Calculated values (PBEsol, the unnamed code) of the Poisson's ratio, bulk modulus, transverse speed of sound and mean nearest-neighbour distance are tabulated for 17 crystals of 5 elements.

| crystal | Poisson's ratio | bulk modulus (GPa) | transverse speed of sound (km/s) | mean nearest-neighbour distance (Å) |
|---|---|---|---|---|
| CdAg2SnTe3S (Cc) | 0.36 | 45 | 1.52 | 2.59 |
| MgCu2SiSe2S2 (Fmm2) | 0.34 | 75 | 2.53 | 2.26 |
| Al2GaInCu4O8 (C2/m) | 0.33 | 164 | 3.29 | 1.88 |
| ZnCu2SnSe2S2 (Fmm2) | 0.33 | 73 | 2.29 | 2.33 |
| Ga4Cu2P2Se3S (C2) | 0.29 | 78 | 2.74 | 2.33 |
| ZnCdSn2As2P2 (P1) | 0.29 | 63 | 2.44 | 2.45 |
| MgHf4ZnI2N6 (I4/mmm) | 0.29 | 124 | 2.59 | 2.28 |
| Zn3Al3Sb2AsSe3 (Cm) | 0.28 | 59 | 2.53 | 2.47 |
| Al3Ga2InSb4P2 (C2) | 0.27 | 60 | 2.64 | 2.54 |
| BaSrTiNbO6 (F-43m) | 0.26 | 183 | 4.17 | 2.15 |
| Al2GaIn2B3P8 (Pm) | 0.26 | 98 | 3.90 | 2.16 |
| Ba2SrCaAg4Bi4 (C2/m) | 0.25 | 41 | 1.78 | 3.03 |
| CsRbK2Nb4O12 (I4/mmm) | 0.24 | 187 | 4.66 | 2.18 |
| Ge3Sn3Te3SeS2 (Cm) | 0.23 | 43 | 2.19 | 2.80 |
| Y2Sc4AlGaN8 (Cmmm) | 0.23 | 197 | 5.07 | 2.15 |
| Ge3Sn3Te3Se2S (Cm) | 0.23 | 43 | 2.17 | 2.81 |
| Ti2V2Si4As3P (I4mm) | 0.20 | 153 | 4.64 | 2.51 |

A higher bulk modulus tends to go with a smaller mean nearest-neighbour distance, though not in every case. Against the tendency, the mean nearest-neighbour distance of Ti2V2Si4As3P is larger than that of MgCu2SiSe2S2 (2.51 Å against 2.26 Å), although Ti2V2Si4As3P has the higher bulk modulus (153 GPa against 75 GPa). A further exception is found for CsRbK2Nb4O12 and Al2GaInCu4O8: CsRbK2Nb4O12 has the higher bulk modulus (187 GPa against 164 GPa), yet its mean nearest-neighbour distance is larger than that of Al2GaInCu4O8 (2.18 Å against 1.88 Å). Ba2SrCaAg4Bi4 has the largest mean nearest-neighbour distance (3.03 Å) and Al2GaInCu4O8 the smallest mean nearest-neighbour distance (1.88 Å).